Calculations with PET-MAD-S 1.6 in UPET 0.3.1 were carried out for 12 crystals that contain tin, and the resulting shear modulus, bulk modulus, formation energy and volume per atom are collected in the table.

<table>
<tr><th>crystal</th><th>shear modulus (GPa)</th><th>bulk modulus (GPa)</th><th>formation energy (eV/atom)</th><th>volume per atom (Å³)</th></tr>
<tr><td>Ga3Pt2Sn (R3m)</td><td>16.9</td><td>101.9</td><td>-0.581</td><td>18.70</td></tr>
<tr><td>Hf5SnC6 (P-62m)</td><td>100.4</td><td>169.3</td><td>-0.543</td><td>14.97</td></tr>
<tr><td>LiCdPdSn (F-43m)</td><td>28.8</td><td>75.8</td><td>-0.465</td><td>17.49</td></tr>
<tr><td>Sn4TeSe2S5 (Cm)</td><td>23.6</td><td>42.1</td><td>-0.429</td><td>25.66</td></tr>
<tr><td>YSn3 (Cu3Au type)</td><td>9.9</td><td>55.8</td><td>-0.403</td><td>25.95</td></tr>
<tr><td>Cd4GeSn3As8 (C2)</td><td>23.8</td><td>55.3</td><td>-0.178</td><td>27.59</td></tr>
<tr><td>Ge2SnN4 (P2_1/m)</td><td>58.9</td><td>161.1</td><td>-0.025</td><td>13.74</td></tr>
<tr><td>Au3Sn (Imm2)</td><td>11.2</td><td>92.9</td><td>0.021</td><td>19.38</td></tr>
<tr><td>InCuAg5Sn (Pmm2)</td><td>24.0</td><td>82.5</td><td>0.026</td><td>17.85</td></tr>
<tr><td>Ge3Sn3P6N2 (P-6)</td><td>27.7</td><td>45.8</td><td>0.058</td><td>23.08</td></tr>
<tr><td>Ag2SnBi (P-6m2)</td><td>3.6</td><td>63.8</td><td>0.202</td><td>23.58</td></tr>
<tr><td>AgSn3 (Cu3Au type)</td><td>8.2</td><td>53.1</td><td>0.224</td><td>24.42</td></tr>
</table>

Bulk modulus and volume per atom run roughly against each other: the crystals with a higher bulk modulus mostly have a smaller volume per atom. A counterexample is given by YSn3 and Ge3Sn3P6N2. Although YSn3 has the higher bulk modulus (55.8 GPa against 45.8 GPa), a larger volume per atom is obtained for it (25.95 Å³ against 23.08 Å³). The same is seen when Ga3Pt2Sn is compared with LiCdPdSn. Although the bulk modulus of Ga3Pt2Sn is higher (101.9 GPa vs. 75.8 GPa), the volume per atom of Ga3Pt2Sn is larger, at 18.70 Å³ compared with 17.49 Å³ for LiCdPdSn.